Computed longitudinal speed of sound, Young's modulus and c-axis Drude plasma energy of crystals that contain nickel

Below are the longitudinal speed of sound, Young's modulus and c-axis Drude plasma energy of 11 crystals that contain nickel. These were computed, not measured. We used PBEsol as run in VASP.

```
crystal,structure,longitudinal speed of sound (km/s),Young's modulus (GPa),c-axis Drude plasma energy (eV)
In2Ni3Au,P6/mmm,4.3,121.7,6.1
Al2NiPt,P4/mmm,5.2,153.9,6.8
Al3NiAgIr,P4mm,5.3,181.3,5.8
Al3Ni,P-6m2,5.9,72.0,6.2
Al3NiCuRu,P3m1,6.0,144.0,5.3
Ta2Al3Ni,R-3m,6.0,307.7,3.8
ScAl3Ni2,P-3m1,6.2,121.5,5.0
NbNi3,I4/mmm,6.3,262.6,3.4
Al3CoNiRh,P4mm,6.8,245.3,4.1
Al2NiRu,P4/mmm,6.9,274.4,4.6
YNi2B2C,I4/mmm,7.0,208.8,4.1
```

- The highest c-axis Drude plasma energy belonged to Al2NiPt. It came to 6.8 eV. The lowest belonged to NbNi3, at 3.4 eV.
- We saw a tendency in the table. Where the Young's modulus was higher, the c-axis Drude plasma energy was mostly lower.
- Al2NiPt went against this. Its Young's modulus was higher than that of ScAl3Ni2 (153.9 GPa against 121.5 GPa). Yet its c-axis Drude plasma energy was higher: 6.8 eV against 5.0 eV.